### Overview of volume per atom, minimum optical phonon frequency and elastic constant C11 in crystals that contain tungsten

All 10 crystals that contain tungsten in the table were calculated in UPET with PET-OMAD-S, and the volume per atom, minimum optical phonon frequency and elastic constant C11 given are the resulting values.

| crystal | volume per atom (Å³) | min. optical phonon at Γ (cm⁻¹) | C11 (GPa) |
|---|---|---|---|
| RuWN (P4/nmm) | 11.4 | 72 | 643.98 |
| Ta3WN4 (P-3m1) | 10.5 | 92 | 579.78 |
| Zr3Hf3WN7 (I4mm) | 11.3 | 45 | 429.13 |
| HfWC (P3m1) | 13.8 | 113 | 397.63 |
| Nb6WC2O5 (P3m1) | 11.8 | 25 | 370.59 |
| TaW5CN5 (P3m1) | 10.4 | 37 | 366.29 |
| TiTaW2 (P4/mmm) | 16.1 | 102 | 264.39 |
| ScTi6W (P-6m2) | 17.0 | 85 | 176.65 |
| WSe3 (P6/mmm) | 31.5 | -89 | 124.44 |
| Sr2MgWS6 (I4/m) | 21.4 | -43 | 95.52 |

A higher elastic constant C11 tends to go with a smaller volume per atom, although not in every case. One exception is RuWN against TaW5CN5: RuWN has the higher elastic constant C11 (643.98 GPa against 366.29 GPa), yet its volume per atom is larger, at 11.4 Å³ compared with 10.4 Å³. In this set, Sr2MgWS6 has the lowest elastic constant C11, at 95.52 GPa, and RuWN the highest elastic constant C11, at 643.98 GPa.

Negative values in the phonon table stand for imaginary frequencies, which means the structure is not stable in this form.